The table below lists the elastic constant C44, density and elastic constant C11 of 9 crystals of four elements, all calculated with PET-OMat-S in UPET.

```
crystal       structure  C44 (GPa)  density (g/cm³)  C11 (GPa)
MnFeNi4Pt2        P-4m2     118.24           12.200        219
ScAlIn2N4           R3m      95.81            6.453        345
Co3Si2SeS           R3m      88.20            6.160        225
Co2Ni2CuPd         P3m1      66.90            9.440        311
CeFeIrP2          I-4m2      64.53            9.632        261
CaMg2AsP           P3m1      40.58            2.839        107
Ni2PtRu2Si10        R3m      34.24            5.982        187
AlSbPN             P3m1      15.84            4.115        124
FeCuGe2O6            R3       4.94            5.771        271
```

As a rule, crystals with a higher density also tend to have a higher elastic constant C44, though the tendency is not strict. A counterexample is provided by CeFeIrP2 and ScAlIn2N4. With a density of 9.632 g/cm³, CeFeIrP2 lies above ScAlIn2N4 at 6.453 g/cm³, but its elastic constant C44, at 64.53 GPa, is lower than the 95.81 GPa found for ScAlIn2N4. Averaged over the 3 crystals that contain nickel, the density is 9.207 g/cm³, compared with 5.828 g/cm³ for the remaining ones.